# Table of defect formation energy and maximum shift of a host atom for point defects in crystals that contain hafnium

Listed are 8 point defects in crystals that contain hafnium with their defect formation energy and maximum shift of a host atom, as calculated by PBE in CP2K 2026.2.

```
crystal    crystal structure                                                                  defect  defect formation energy (eV)  max. shift of a host atom (Å)
HfTiPb2O6               Pmm2                                     Hf-on-Ti antisite, cell of 40 atoms                         -1.46                          0.101
HfSnO4                  Cmmm                                     Sn-on-Hf antisite, cell of 24 atoms                          6.60                          0.024
CaHfAs2                 R-3m  Ca vacancy, −0.5% biaxial strain in the (0001) plane, cell of 27 atoms                          3.64                          0.089
ZrHfSe4                I-4m2                    Se vacancy (next to 1 Hf and 2 Zr), cell of 29 atoms                          2.28                          0.428
Hf3TiO8                I-42m                       Ti-on-Hf antisite (8-fold site), cell of 24 atoms                          2.72                          0.080
ZrHf3O8                 Pmm2                               O vacancy (site 4 of 6), cell of 23 atoms                          5.81                          0.143
ZrHfO4                 P-4m2                                            Zr vacancy, cell of 23 atoms                         15.83                          0.351
Hf3SnO8                P-43m                                       Cu interstitial, cell of 25 atoms                          4.98                          0.316
```

At the ends of the range of the defect formation energy stand the Zr vacancy in ZrHfO4 (15.83 eV) and the Hf-on-Ti antisite in HfTiPb2O6 (-1.46 eV). For the crystals listed, the maximum shift of a host atom shows no clear dependence on the defect formation energy. The 3 crystals that contain zirconium have a mean defect formation energy of 7.97 eV, the others one of 3.30 eV. All defects are taken as neutral. Their energies refer to exchange of atoms with the pure elements.